# Computed degree of spin polarisation near the Fermi level, net spin moment per atom and density of states near the Fermi level for a set of crystals that contain selenium

We calculated the degree of spin polarisation near the Fermi level, net spin moment per atom and density of states near the Fermi level of 8 crystals that contain selenium with rev-vdW-DF2 as implemented in VASP 6.6.1, and the values are collected in the table. Unlike the other columns, the mean atomic mass was derived from the chemical formula rather than from the calculations.

```
crystal            degree of spin polarisation (%)  mean atomic mass (u)  net moment per atom (μB)  DOS within 0.2 eV of the Fermi level (states/eV per atom)
CrSe2 (CdI2 type)                            71.04                 69.98                      0.73                                                        0.6
VSn2Se6 (P-3m1)                              67.82                 84.69                      0.13                                                        0.4
PdReSe2S2 (P3m1)                             67.00                 85.78                      0.15                                                        0.6
FeNiSe2 (P-4m2)                              49.18                 68.12                      0.36                                                        0.9
VPtTe2Se2 (P2/m)                             45.22                109.86                      0.24                                                        0.6
VMoTeSe3 (P3m1)                              45.16                 85.23                      0.14                                                        0.3
VMoTe3Se (P3m1)                              43.24                101.44                      0.14                                                        0.3
VTeSe (P-6m2)                                24.11                 85.84                      0.27                                                        0.7
```

The largest net spin moment per atom in the set belonged to CrSe2, at 0.73 μB, while VSn2Se6 had the smallest net spin moment per atom, at 0.13 μB. On the whole, the density of states near the Fermi level and the net spin moment per atom rose together: crystals whose density of states near the Fermi level was higher mostly also had a larger net spin moment per atom. For VTeSe and CrSe2, the relation was reversed: VTeSe had the higher density of states near the Fermi level (0.7 states/eV per atom, compared with 0.6 states/eV per atom), yet its net spin moment per atom (0.27 μB) was smaller than that of CrSe2 (0.73 μB). Grouping the crystals showed that the 5 that contain vanadium had an average net spin moment per atom of 0.18 μB, while the remaining ones had an average of 0.41 μB.